Crystals that contain ruthenium compared by volume per atom and density of states near the Fermi level

For 11 crystals that contain ruthenium, the volume per atom and density of states near the Fermi level below were calculated with PBE in VASP.

```
crystal     structure  volume per atom (Å³)  DOS within 0.2 eV of the Fermi level (states/eV per atom)
NiRu             P2/m                 12.43                                                       1.48
CaHfRu2O6         R32                 11.24                                                       0.50
Cu3Ru            Pmmm                 12.60                                                       0.71
SrRu2PbO6        Imm2                 12.56                                                       0.47
Ba2NaRuO6       Fm-3m                 14.43                                                       0.51
Ru2TeC         Pmn2_1                 15.64                                                       0.58
NiRu3Si4           R3                 12.82                                                       0.68
Ti2RhRu        P4/mmm                 14.76                                                       0.82
Al4NiAgRu2       R-3m                 13.79                                                       0.52
NbCoRuMo         Pmmm                 14.44                                                       1.09
CoPdRuSi6        I4mm                 14.69                                                       0.41
```

The highest density of states near the Fermi level belongs to NiRu, the lowest to CoPdRuSi6. Knowing the density of states near the Fermi level of a crystal in this table says little about its volume per atom. Mean density of states near the Fermi level: 0.49 states/eV per atom for the 3 crystals that contain oxygen, 0.79 states/eV per atom for the rest.